This table covers 8 crystals that contain copper. Its columns hold the formation energy and maximum atomic spin moment, which we obtain from PBEsol calculations in VASP 6.6.1. The formula fixes the mean atomic mass, so no calculation enters it.

```
crystal              formation energy (eV/atom)  max. spin moment of an atom (μB)  mean atomic mass (u)
Mg3CuO4 (C2/m)                          -2.2004                               0.6                  25.1
LiCuO2 (R-3m)                           -1.1041                               0.9                  25.6
CuPb2H4Br2O4 (P4mm)                     -1.0460                               0.6                  54.3
VCuTeO (P4/nmm)                         -0.8101                               2.0                  64.5
MnCu3 (Cu3Au type)                       0.1672                               3.6                  61.4
Mn2NiCuBi2 (P-4m2)                       0.2047                               3.9                 108.3
CoCu4Ag2Rh (P4/nmm)                      0.2217                               1.6                  79.0
Co3NiCu3Hg (P-6m2)                       0.2343                               1.5                  78.3
```

On the whole, the crystals with the higher mean atomic mass also have the larger maximum atomic spin moment. The tendency fails for CoCu4Ag2Rh against MnCu3: the mean atomic mass of CoCu4Ag2Rh is higher (79.0 u versus 61.4 u), and still its maximum atomic spin moment is smaller (1.6 μB versus 3.6 μB). The 4 crystals that contain oxygen have a mean maximum atomic spin moment of 1.0 μB, while the others average 2.6 μB.